Table of basal-plane product of resistivity and mean free path, electron mean free path at 300 K and elastic constant C11 for crystals of three elements

We calculated the basal-plane product of resistivity and mean free path, electron mean free path at 300 K and elastic constant C11 of 6 crystals of three elements. The method was r2SCAN, and the program was the unnamed code.

```
crystal           basal-plane product of resistivity and mean free path (×10⁻¹⁶ Ω m²)  electron mean free path at 300 K (nm)  C11 (GPa)
TaVN2 (P-6m2)                                                                   26.15                                  10.62      648.2
TaVC (P3m1)                                                                     24.33                                  11.38      470.1
TiAl2Ag (P4/mmm)                                                                16.81                                   5.62      192.5
HfNbN (P3m1)                                                                    32.60                                  10.03      405.9
ZrWN (P3m1)                                                                     13.65                                   5.55      419.7
WSiGe (I4mm)                                                                    56.57                                  37.99      394.5
```

The electron mean free path at 300 K ranges from 5.55 nm for ZrWN to 37.99 nm for WSiGe. In most cases, a crystal with a longer electron mean free path at 300 K also has a larger basal-plane product of resistivity and mean free path. This is a tendency, not a law. HfNbN and TaVC are a counterexample. With 11.38 nm against 10.03 nm, TaVC has the longer electron mean free path at 300 K. But its basal-plane product of resistivity and mean free path is smaller: 24.33 ×10⁻¹⁶ Ω m², against 32.60 ×10⁻¹⁶ Ω m² for HfNbN.